Band gap, effective electron mass and density of crystals of three elements

For 7 crystals of three elements I have computed the band gap, effective electron mass and density with PBE, using VASP. The results are collected in the table below.

```
crystal   structure  band gap (eV)  electron mass (mₑ)  density (g/cm³)
Li5AsO        F-43m            0.4               0.072            1.915
Li5SbO        F-43m            0.7               0.116            2.413
GaP3O9           Cc            4.8               0.566            3.119
Ba2SO          P3m1            2.3               0.402            3.826
ScInF6        P-3m1            3.7               0.607            4.395
Si5PbN8          Pm            1.5               0.561            4.685
Ta3Al3N8       R-3m            1.4               0.402            7.899
```

- No crystal in the table exceeds GaP3O9 in band gap (4.8 eV), and none falls below Li5AsO (0.4 eV).
- On the whole, crystals with a larger effective electron mass also have a larger band gap, although the rule is not without exceptions.
- A counterexample: ScInF6 (effective electron mass 0.607 mₑ, band gap 3.7 eV) and GaP3O9 (effective electron mass 0.566 mₑ, band gap 4.8 eV). The effective electron mass of ScInF6 is larger, yet its band gap is smaller.